Calculated values of change in volume per atom and distance to the site's neighbours for 9 point defects in crystals that contain silicon are collected in the table. All calculations used PBEsol and were run in VASP.

| crystal | crystal structure | defect | change in volume (%) | mean distance to neighbours (Å) |
|---|---|---|---|---|
| Mn2CdSi | P4/mmm | 25% In | 5.223 | 2.6865 |
| Hf2SiC | Imm2 | 25% Sn | 4.321 | 2.3580 |
| Si2GeC | Pmn2_1 | 25% Al | 2.300 | 2.0212 |
| SiSn | P3m1 | Pb-doped, cell of 24 atoms | 0.497 | 2.8217 |
| TiVSi4 | P2_1/m | 6.25% Zn | 0.245 | 2.7139 |
| NiSi3P4 | Fmm2 | Ga-doped, +0.75% biaxial strain in the (110) plane, cell of 32 atoms | 0.212 | 2.3281 |
| HfTi3Si8 | Amm2 | Zn-doped, cell of 36 atoms | 0.185 | 2.7688 |
| Si5Sn3 | P3m1 | 5% P | -0.248 | 2.4738 |
| Si3SnC4 | P3m1 | 25% N | -1.027 | 1.9002 |

- Mn2CdSi with 25% In has the largest change in volume per atom in the table, at 5.223 %, and Si3SnC4 with 25% N the smallest, at -1.027 %.
- Between the distance to the site's neighbours and the change in volume per atom of these crystals there is no clear connection.
- Although the distance to the site's neighbours is almost equal for the two crystals (2.3580 Å for Hf2SiC with 25% Sn, 2.3281 Å for Ga-doped NiSi3P4), they differ clearly in change in volume per atom (4.321 % against 0.212 %).